**Crystals of space group Cmcm: density and volume per atom**

The table below gives the density and volume per atom of 7 crystals of space group Cmcm, calculated with PBEsol in VASP 6.6.1. The column of mean atomic mass follows directly from each formula rather than from the calculations.

| crystal | density (g/cm³) | mean atomic mass (u) | volume per atom (Å³) |
|---|---|---|---|
| Ce | 9.83 | 140.12 | 23.66 |
| LaSn4 | 7.58 | 122.75 | 26.91 |
| CuAgSe | 7.24 | 83.46 | 19.13 |
| PbH4 | 6.10 | 42.25 | 11.50 |
| RbKHgO2 | 5.23 | 71.43 | 22.68 |
| AlGa | 4.46 | 48.35 | 17.99 |
| NaAsF4 | 2.50 | 28.98 | 19.29 |

The volumes per atom and mean atomic masses broadly rise together: crystals with a larger volume per atom mostly show a higher mean atomic mass. The tendency does not hold for NaAsF4 and AlGa. Here the crystal with the larger volume per atom, NaAsF4 (19.29 Å³ against 17.99 Å³), has the lower mean atomic mass (28.98 u against 48.35 u).

CuAgSe and NaAsF4 have nearly the same volume per atom (19.13 Å³ and 19.29 Å³) but clearly different mean atomic masses (83.46 u and 28.98 u). The volume per atom ranges from 11.50 Å³ for PbH4 to 26.91 Å³ for LaSn4.